Listed below are 10 films that contain tungsten with their work function and density of states near the Fermi level. All values were calculated with PBE+rVV10L, using VASP. Relaxation of the structures was done first, with PBEsol.

```
crystal       crystal structure                    film  work function (eV)  DOS within 0.2 eV of the Fermi level (states/eV per atom)
WN(11-20)               WC type                   9.9 Å               4.543                                                      0.456
W3Mo2(110)                 C2/m                   4.2 Å               4.356                                                      1.024
WMoN2(10-10)              P-3m1                   9.8 Å               4.516                                                      0.454
Ag2W11(001)                   –  8 Å, Ag at the surface               4.394                                                      0.900
WP2(100)                   C2/m                  14.8 Å               4.658                                                      0.420
WMo(110)                   Cmme                   5.1 Å               4.345                                                      1.030
VWSi4(010)                 Cmmm                  11.7 Å               4.399                                                      0.590
In2W11(001)                   –  8 Å, In at the surface               4.527                                                      0.574
WSiC2(11-20)                R3m                   9.3 Å               4.714                                                      0.402
W11Mo2(001)                   –  8 Å, Mo at the surface               4.372                                                      0.813
```

Broadly, as the density of states near the Fermi level rises here, the work function falls. Not every pair follows the tendency. WN(11-20) has a higher density of states near the Fermi level than WMoN2(10-10) (0.456 states/eV per atom and 0.454 states/eV per atom), but its work function is larger (4.543 eV and 4.516 eV). Of the crystals listed, WMo(110) has the highest density of states near the Fermi level (1.030 states/eV per atom). The lowest belongs to WSiC2(11-20) (0.402 states/eV per atom).